Below you will find 6 films that contain platinum, together with their work function and density of states near the Fermi level. These numbers were calculated using SIESTA and PBEsol. Before these calculations, the crystal structures were relaxed with a different method, LDA.

| crystal | crystal structure | film | work function (eV) | DOS within 0.2 eV of the Fermi level (states/eV per atom) |
|---|---|---|---|---|
| CaHfPt2(010) | Amm2 | 5.1 Å | 3.31 | 0.568 |
| Ni2PdPtSi2(11-20) | P3m1 | 3.9 Å | 4.57 | 0.696 |
| CoPt(11-20) | R-3m | 8.0 Å | 4.79 | 1.236 |
| Cu3Pt(100) | P2/m | 4.2 Å | 5.19 | 0.671 |
| NiPt(10-10) | R-3m | 3.8 Å | 5.26 | 1.798 |
| Ni3CuPt2(001) | P2/m | 12.5 Å | 5.37 | 1.841 |

- The density of states near the Fermi level ranges from 0.568 states/eV per atom for CaHfPt2(010) up to 1.841 states/eV per atom for Ni3CuPt2(001).
- Broadly speaking, where the work function is larger, the density of states near the Fermi level is higher as well.
- Compare Cu3Pt(100) with Ni2PdPtSi2(11-20). Although Cu3Pt(100) has the larger work function of the two (5.19 eV and 4.57 eV), its density of states near the Fermi level of 0.671 states/eV per atom is lower than the 0.696 states/eV per atom of Ni2PdPtSi2(11-20).
- The 3 crystals that contain nickel have a mean density of states near the Fermi level of 1.445 states/eV per atom, while the rest have a mean of 0.825 states/eV per atom.
- Compare Cu3Pt(100) with NiPt(10-10). Their work function is almost identical, at 5.19 eV and 5.26 eV, yet the density of states near the Fermi level is 0.671 states/eV per atom for Cu3Pt(100) and 1.798 states/eV per atom for NiPt(10-10).